The table lists the density, elastic constant C12 and Young's modulus of 17 crystals of two elements, calculated with PET-OMat-S in UPET.

```
crystal             density (g/cm³)  C12 (GPa)  Young's modulus (GPa)
Si11Ge (R3)                   2.558       50.1                    148
NaI (zinc blende)             2.705       10.2                      5
ScN (zinc blende)             3.337      120.0                    131
GeO2 (P3_121)                 4.024       19.0                     66
MoO3 (P4/nmm)                 4.094      137.2                    148
SiSn (wurtzite)               4.353       34.9                     85
CuSi2 (I4/mcm)                4.721       67.9                     51
InN (wurtzite)                6.649       84.2                    144
InBi (zinc blende)            6.652       26.4                     26
V7Fe6 (R-3m)                  7.267      135.6                    184
HgSe (zinc blende)            7.531       34.3                     39
VCo2 (CdI2 type)              8.165      146.9                     87
V8Pt (I4/mmm)                 8.172      133.1                    153
Fe5Ni (P-6m2)                 8.972       53.2                    270
InPd4 (P-6m2)                10.768      106.6                     83
Cu5Pt2 (R-3m)                12.761      122.3                    171
TaC (WC type)                13.795      168.2                    329
```

Crystals with a higher Young's modulus mostly had a higher elastic constant C12 as well. A counterexample was Fe5Ni compared with VCo2. Its Young's modulus of 270 GPa exceeded the 87 GPa of VCo2, but its elastic constant C12 of 53.2 GPa was lower than the 146.9 GPa of VCo2. Of all entries, the Young's modulus was highest for TaC (329 GPa) and lowest for NaI (5 GPa).